## Calculated refractive index at 589 nm, density and volume per atom of crystals of space group R-3

The table lists the refractive index at 589 nm, density and volume per atom of 10 crystals of space group R-3, calculated with r2SCAN in VASP.

```
crystal	refractive index at 589 nm	density (g/cm³)	volume per atom (Å³)
Ba2TaBiO6	2.380	8.0	15.8
Ba2BiSbO6	2.336	7.4	15.7
ZrPdF6	1.391	4.3	15.0
La2AlInO6	2.127	6.9	12.5
La2ScAlO6	2.178	6.1	12.1
VAgO3	3.912	5.8	11.9
La2AlGaO6	2.135	6.9	11.3
TiFeO3	1.740	4.9	10.3
ZnGeO3	2.010	6.2	9.9
MgSiO3	1.711	3.8	8.7
```

The highest refractive index at 589 nm in the table belongs to VAgO3, 3.912, the lowest to ZrPdF6, 1.391. The refractive index at 589 nm mostly rises with the density: a higher density tends to mean a higher refractive index at 589 nm. Compare La2AlInO6 with VAgO3: density 6.9 g/cm³ against 5.8 g/cm³, refractive index at 589 nm 2.127 against 3.912. The density of La2AlInO6 is higher, and still its refractive index at 589 nm is lower.